**Calculated band gap and effective hole mass of crystals that contain aluminium**

The following table holds the band gap and effective hole mass of 17 crystals that contain aluminium. All values come from calculations with PBEsol in the unnamed plane-wave code.

```
crystal      structure  band gap (eV)  hole mass (mₑ)
AlInCd2O5     P6_3/mmc            0.3            3.50
ScAl6InN8           Cm            2.5            2.24
Sc2AlInO6           R3            3.8            1.63
Al2Ga3BN6         P3m1            2.7            1.06
LaAl2FeO6        I-42m            0.6            0.89
Ba3AlAs3          Cmce            0.6            0.76
YAl2Ga2N5          R3m            0.7            0.65
AlInCu2SeS3         P1            0.6            0.39
Sc7AlN8           Fmm2            0.5            0.36
Al3In2As5         Imm2            0.7            0.36
Al5GaP6             Cm            1.5            0.32
MnZnAl4Te8          C2            0.4            0.31
Al3Ga2AsP4         R3m            1.3            0.30
Al3InAs2P2          C2            1.5            0.25
Al6Sb3As2P        P31m            0.3            0.24
Al2In3P5          Imm2            1.4            0.23
AlGa3As3P         Pmm2            1.0            0.15
```

Among the crystals, AlInCd2O5 reaches the largest effective hole mass with 3.50 mₑ, while AlGa3As3P shows the smallest effective hole mass with 0.15 mₑ. The band gap does not follow the effective hole mass in any clear way across these crystals. We do not establish here that all of these crystals can be made. Some of them exist only on paper.